**Minimum direct gap, volume per atom and density results for crystals that contain aluminium**

For 13 crystals that contain aluminium, the minimum direct gap, volume per atom and density were calculated at the RPBE level in SIESTA. The results are tabulated below. The mean atomic mass listed was obtained from the formula of each crystal.

| crystal | structure | mean atomic mass (u) | minimum direct gap (eV) | volume per atom (Å³) | density (g/cm³) |
|---|---|---|---|---|---|
| Al2O3 | R-3 | 20.4 | 5.549 | 9.337 | 3.627 |
| AlF3 | R-3c | 21.0 | 7.304 | 12.203 | 2.857 |
| KAlO2 | Fd-3m | 24.5 | 3.091 | 16.908 | 2.408 |
| ScAlN2 | I4_1/amd | 25.0 | 1.109 | 10.302 | 4.028 |
| AlGaO3 | C2/m | 28.9 | 3.091 | 10.655 | 4.510 |
| Sc2AlInO6 | R3 | 32.8 | 3.438 | 11.712 | 4.646 |
| YAlO3 | cubic perovskite | 32.8 | 3.511 | 10.436 | 5.215 |
| Al4AsP3 | Cm | 34.5 | 1.843 | 22.059 | 2.595 |
| Ga3AlN4 | Pm | 36.5 | 2.200 | 11.770 | 5.152 |
| LaAlO3 | R-3c | 42.8 | 3.995 | 11.361 | 6.252 |
| AlInP2 | P-4m2 | 50.9 | 1.573 | 24.116 | 3.507 |
| Al3SbAsP | P3m1 | 51.4 | 0.625 | 25.282 | 3.378 |
| Al2SbP | P3m1 | 51.7 | 0.245 | 25.893 | 3.314 |

Of all entries, AlF3 had the largest minimum direct gap (7.304 eV) and Al2SbP the smallest (0.245 eV). A larger minimum direct gap mostly went together with a lower mean atomic mass. Against the tendency, LaAlO3 shows a larger minimum direct gap than ScAlN2 (3.995 eV vs. 1.109 eV), while its mean atomic mass is higher (42.8 u vs. 25.0 u).